### How films that contain zirconium compare in density of states near the Fermi level and work function

Using AM05 as implemented in SIESTA 5.4.2, we computed the density of states near the Fermi level and work function of 11 films that contain zirconium, and the table shows them side by side. The atomic positions and cell shapes were taken from PBEsol relaxations done beforehand.

```
crystal           crystal structure                    film  DOS within 0.2 eV of the Fermi level (states/eV per atom)  work function (eV)
Zr4SeN4O(001)                     –  8 Å, Se at the surface                                                      0.099                4.43
ZrN(110)                  rock salt                   9.7 Å                                                      0.307                2.10
Zr2NbC2N(10-10)               P-3m1                  11.2 Å                                                      0.367                3.22
Zr2VCN2(010)                   Imm2                   9.0 Å                                                      0.379                2.68
Zr2AsN(110)                       –  8 Å, As at the surface                                                      0.462                3.35
ZrNbN2(11-20)                 P-6m2                   9.1 Å                                                      0.552                3.22
Zr2AlN(10-10)              P6_3/mmc                  11.2 Å                                                      0.661                3.19
Zr3Ta5Nb2N5(100)                  –  8 Å, Nb at the surface                                                      0.789                3.73
ZrWC2(11-20)                  P-6m2                   4.6 Å                                                      0.790                3.12
Zr3Hf2Ta5N5(100)                  –  8 Å, Hf at the surface                                                      0.802                3.47
Zr2Si(101)                   I4/mcm                   8.2 Å                                                      0.854                2.86
```

As far as this table goes, density of states near the Fermi level and work function appear unrelated. No other crystal in the table reaches the work function of Zr4SeN4O(001), 4.43 eV, and none falls below that of ZrN(110), 2.10 eV.